### Crystals of space group P3_212 that contain silicon: lattice parameter c and volume per atom

The table below gives the lattice parameter c and volume per atom for 8 crystals of space group P3_212 that contain silicon. All numbers come from PET-OMat-S calculations run in UPET.

| crystal | c (Å) | volume per atom (Å³) |
|---|---|---|
| TaSiC | 5.845 | 12.30 |
| AlMoSi | 6.603 | 14.37 |
| TaSiGe | 6.704 | 15.56 |
| TaGaSi | 6.682 | 15.74 |
| TaSiAs | 6.783 | 15.84 |
| TiTaSi | 7.063 | 16.04 |
| HfTaSi | 7.258 | 17.78 |
| TaSiSn | 7.031 | 17.89 |

The volume per atom ranges from 12.30 Å³ for TaSiC to 17.89 Å³ for TaSiSn. Most crystals with a larger lattice parameter c also show a larger volume per atom. This does not have to hold for every pair. The trend does not hold for TaSiGe and TaGaSi. TaSiGe has a lattice parameter c of 6.704 Å, while TaGaSi has 6.682 Å. However, TaSiGe has a volume per atom of 15.56 Å³, which is smaller than the 15.74 Å³ of TaGaSi.